## Crystals of space group Imm2: effective hole mass, effective electron mass and band gap

This table holds calculated effective hole mass, effective electron mass and band gap for 9 crystals of space group Imm2. The method was LDA, and the program GPAW 26.7.0. The structures used were those relaxed previously with PBEsol, a separate method.

| crystal | hole mass (mₑ) | electron mass (mₑ) | band gap (eV) |
|---|---|---|---|
| Sn2Pb4P2O13 | 0.9 | 0.24 | 0.84 |
| TaNbN2 | 0.2 | 0.46 | 0.39 |
| GaB2P3 | 0.3 | 0.32 | 0.48 |
| Nb2Sn2Pb4O13 | 1.1 | 0.35 | 1.39 |
| SiGeSn2O8 | 1.4 | 0.24 | 1.61 |
| AlGa2As2P | 0.2 | 0.08 | 1.17 |
| SiGe2SnO8 | 1.3 | 0.25 | 1.69 |
| Ga5As3P2 | 0.1 | 0.05 | 0.84 |
| Si4SnC5 | 0.6 | 0.30 | 0.88 |

Of all entries, SiGe2SnO8 has the largest band gap (1.69 eV) and TaNbN2 the smallest (0.39 eV). As a tendency, the crystals whose effective hole mass is larger also show a larger band gap.

One departure from this concerns Sn2Pb4P2O13 and AlGa2As2P. Although the effective hole mass of Sn2Pb4P2O13 is larger, at 0.9 mₑ against 0.2 mₑ, its band gap is smaller, at 0.84 eV against 1.17 eV. Of the crystals listed, 4 contain oxygen. Their mean band gap is 1.38 eV, while that of the others is 0.75 eV.